For 7 films that contain beryllium, the table gives the electron affinity, ionisation energy and band gap as calculated with LDA in GPAW. The structures come from a prior relaxation with PBEsol.

| crystal | crystal structure | film | electron affinity (eV) | ionisation energy (eV) | band gap (eV) |
|---|---|---|---|---|---|
| MgBeO2(11-20) | P3m1 | 10.5 Å | 2.13 | 5.6 | 3.44 |
| ZnBe2CdTe3Se(010) | Cm | 4.1 Å | 2.97 | 5.8 | 2.80 |
| ZnBeTeS(010) | Cm | 7.7 Å | 3.42 | 5.9 | 2.51 |
| Be5Sn5Sb4P6(110) | – | 10 Å, Sb at the surface | 4.35 | 4.8 | 0.45 |
| BeSnP2(110) | – | 10 Å, P at the surface | 4.92 | 5.3 | 0.37 |
| BeGeAsP(11-20) | R3m | 7.5 Å | 4.90 | 5.2 | 0.28 |
| Be5Sn5As4P6(110) | – | 10 Å, As at the surface | 4.79 | 5.0 | 0.20 |

Crystals with a larger band gap tend to have a smaller electron affinity, although the trend is not strict. BeSnP2(110) departs from this trend: its band gap is larger than that of Be5Sn5As4P6(110) (0.37 eV against 0.20 eV), yet its electron affinity is larger (4.92 eV against 4.79 eV). MgBeO2(11-20) has the largest band gap in the table (3.44 eV), and Be5Sn5As4P6(110) has the smallest band gap (0.20 eV).